Below you will find 15 carbon vacancies with their defect formation energy, outward shift of the neighbours and maximum shift of a host atom, all of them computed with PET-OMAD-S in UPET 0.3.1.

| crystal | crystal structure | defect | defect formation energy (eV) | mean outward shift of neighbours (Å) | max. shift of a host atom (Å) |
|---|---|---|---|---|---|
| Ta2VC3 | I4/mmm | C vacancy (next to 2 Ta and 4 V), cell of 29 atoms | −0.2 | 0.156 | 0.177 |
| ZrNbCN | P4/mmm | C vacancy, +3.6% biaxial strain in the (001) plane, cell of 31 atoms | 0.2 | 0.130 | 0.179 |
| NbC | I4/mmm | C vacancy, +1.6% biaxial strain in the (001) plane, cell of 31 atoms | −1.3 | 0.123 | 0.135 |
| HfTa2NbC4 | C2/m | C vacancy (next to 1 Hf, 2 Nb and 3 Ta), cell of 31 atoms | 0.6 | 0.086 | 0.108 |
| ZrHfAl4C5 | R3m | C vacancy (site 4 of 5), cell of 32 atoms | 0.3 | 0.076 | 0.413 |
| ZrHf7C8 | P4/mmm | C vacancy (site 2 of 4), cell of 31 atoms | 1.6 | 0.073 | 0.079 |
| Hf3TiC2N2 | P4mm | C vacancy (next to 5 Hf and 1 Ti), cell of 31 atoms | 1.9 | 0.065 | 0.132 |
| Hf2CN | C2/m | C vacancy, cell of 31 atoms | 2.2 | 0.064 | 0.068 |
| TaWC | P3m1 | C vacancy, cell of 26 atoms | 1.9 | 0.023 | 0.031 |
| SnC | P6_3mc | C vacancy (site 2 of 2), cell of 31 atoms | 0.0 | −0.012 | 0.031 |
| Si3GeC2 | Pmm2 | C vacancy (site 1 of 3), cell of 23 atoms | 2.2 | −0.045 | 0.517 |
| W2C | Pbcn | C vacancy, cell of 23 atoms | 0.6 | −0.057 | 0.070 |
| TaSi3Ge2C2 | Pm | C vacancy (3-fold site), cell of 31 atoms | 1.6 | −0.068 | 0.241 |
| MgHfOs2C4 | P4mm | C vacancy (site 2 of 4), cell of 31 atoms | 0.2 | −0.118 | 0.180 |
| Si3GeSnC3 | P3m1 | C vacancy (site 2 of 3), cell of 31 atoms | −0.6 | −0.262 | 1.274 |

In this table, the defect formation energy and the maximum shift of a host atom are not related in any clear way.